**Calculated density of states near the Fermi level and Fermi velocity for crystals of two elements**

Below are the density of states near the Fermi level and Fermi velocity of 8 crystals of two elements. None of these numbers are measured. They come from LDA calculations done in GPAW. All structures used here come from an earlier relaxation with PBE. Keep in mind that the average atomic mass is simply worked out from the formula and involves no calculation of the crystal.

```json
[
  {"crystal": "TaW", "structure": "CsCl type", "DOS within 0.2 eV of the Fermi level (states/eV per atom)": 0.7, "mean atomic mass (u)": 182.4, "mean Fermi velocity (×10⁵ m/s)": 7.0},
  {"crystal": "InAu", "structure": "P4/mmm", "DOS within 0.2 eV of the Fermi level (states/eV per atom)": 0.3, "mean atomic mass (u)": 155.9, "mean Fermi velocity (×10⁵ m/s)": 11.9},
  {"crystal": "InAu", "structure": "CsCl type", "DOS within 0.2 eV of the Fermi level (states/eV per atom)": 0.4, "mean atomic mass (u)": 155.9, "mean Fermi velocity (×10⁵ m/s)": 11.3},
  {"crystal": "InNi", "structure": "CsCl type", "DOS within 0.2 eV of the Fermi level (states/eV per atom)": 0.5, "mean atomic mass (u)": 86.8, "mean Fermi velocity (×10⁵ m/s)": 7.4},
  {"crystal": "CoRh", "structure": "C2/m", "DOS within 0.2 eV of the Fermi level (states/eV per atom)": 1.8, "mean atomic mass (u)": 80.9, "mean Fermi velocity (×10⁵ m/s)": 2.6},
  {"crystal": "FeNi", "structure": "P4/nmm", "DOS within 0.2 eV of the Fermi level (states/eV per atom)": 1.0, "mean atomic mass (u)": 57.3, "mean Fermi velocity (×10⁵ m/s)": 2.9},
  {"crystal": "NbC", "structure": "rock salt", "DOS within 0.2 eV of the Fermi level (states/eV per atom)": 0.4, "mean atomic mass (u)": 52.5, "mean Fermi velocity (×10⁵ m/s)": 8.0},
  {"crystal": "VB", "structure": "Cmcm", "DOS within 0.2 eV of the Fermi level (states/eV per atom)": 0.3, "mean atomic mass (u)": 30.9, "mean Fermi velocity (×10⁵ m/s)": 3.8}
]
```

The highest Fermi velocity in the table belongs to InAu (P4/mmm) (11.9 ×10⁵ m/s), and the lowest to CoRh (2.6 ×10⁵ m/s). The Fermi velocity and the density of states near the Fermi level broadly run in opposite directions here. A higher Fermi velocity usually means a lower density of states near the Fermi level, though not in every case.

InAu (CsCl type) and VB are a case where the trend breaks. Although InAu (CsCl type) has the higher Fermi velocity, at 11.3 ×10⁵ m/s versus 3.8 ×10⁵ m/s, its density of states near the Fermi level is higher, at 0.4 states/eV per atom versus 0.3 states/eV per atom. Splitting the table helps here: the 3 crystals that contain indium average 10.2 ×10⁵ m/s in Fermi velocity, the others 4.9 ×10⁵ m/s.